Calculations with PBEsol in VASP 6.6.1 supplied the mean nearest-neighbour distances shown below for 9 crystals that contain silver. The column of mean atomic mass is fixed by the formula of each crystal and is not a computed result.

```
crystal      structure  mean atomic mass (u)  mean nearest-neighbour distance (Å)
CsRbAg2F6         I422                  54.8                               2.3132
Co2Ag2Si3Ge         Pm                  61.3                               2.3361
CuAgAs2S2       Pmn2_1                  64.2                               2.2976
NbCo2Ag         P4/mmm                  79.7                               2.5935
Cd3Cu7Ag2        P-4m2                  83.1                               2.6709
GdAg3Si2        P6/mmm                  89.5                               2.6993
NiCu7Ag2Pt2       Pmmm                  92.5                               2.5601
AgRu              Pmmn                 104.5                               2.6772
In2Ag9Bi          P2/m                 117.5                               2.9063
```

There is a general tendency for the mean nearest-neighbour distance to be larger in crystals with a higher mean atomic mass. The tendency does not hold for NiCu7Ag2Pt2 and Cd3Cu7Ag2. With a mean atomic mass of 92.5 u, NiCu7Ag2Pt2 exceeds Cd3Cu7Ag2 (83.1 u), while its mean nearest-neighbour distance of 2.5601 Å is smaller than the 2.6709 Å of Cd3Cu7Ag2. The mean nearest-neighbour distance ranges from 2.2976 Å for CuAgAs2S2 to 2.9063 Å for In2Ag9Bi.